We calculated maximum gap near the Fermi level and change in volume per atom for 13 point defects in crystals that contain carbon with PBEsol, using VASP, and put the results in the table below.

| crystal | crystal structure | defect | max. gap near the Fermi level (eV) | change in volume (%) |
|---|---|---|---|---|
| CaCdC2O6 | R-3 | B-doped, cell of 40 atoms | 3.434 | 0.33 |
| LiC | Immm | Ca-doped, cell of 32 atoms | 2.821 | 4.22 |
| Si2CN4 | Aea2 | Sn-doped, cell of 28 atoms | 1.917 | −2.95 |
| Si7SnC8 | Cm | In-doped, cell of 32 atoms | 1.745 | 2.85 |
| Al2CO | P-6m2 | N-doped, cell of 32 atoms | 1.670 | 0.24 |
| SiC | Cmc2_1 | N-doped, +2% biaxial strain in the (11-20) plane, cell of 32 atoms | 1.508 | −0.38 |
| Si4GeC5 | I-4 | In-doped, cell of 40 atoms | 1.419 | 1.62 |
| Si4SnC5 | I-4m2 | N-doped, cell of 50 atoms | 0.969 | −0.50 |
| SiC5 | P3m1 | Al-doped, +0.75% biaxial strain in the (0001) plane, cell of 54 atoms | 0.804 | 1.56 |
| SnC | R3m | 4.76% Ga | 0.730 | −1.09 |
| Si2C3 | R-3m | 5.56% B | 0.597 | 1.23 |
| ZrC | P6_3mc | Al-doped, cell of 36 atoms | 0.593 | −1.25 |
| TiSiC2 | P3m1 | Ta-doped, cell of 48 atoms | 0.508 | 0.50 |

As far as this table goes, maximum gap near the Fermi level and change in volume per atom look unrelated. Of all the crystals listed, B-doped CaCdC2O6 comes out with the largest maximum gap near the Fermi level, 3.434 eV, while Ta-doped TiSiC2 has the smallest, 0.508 eV.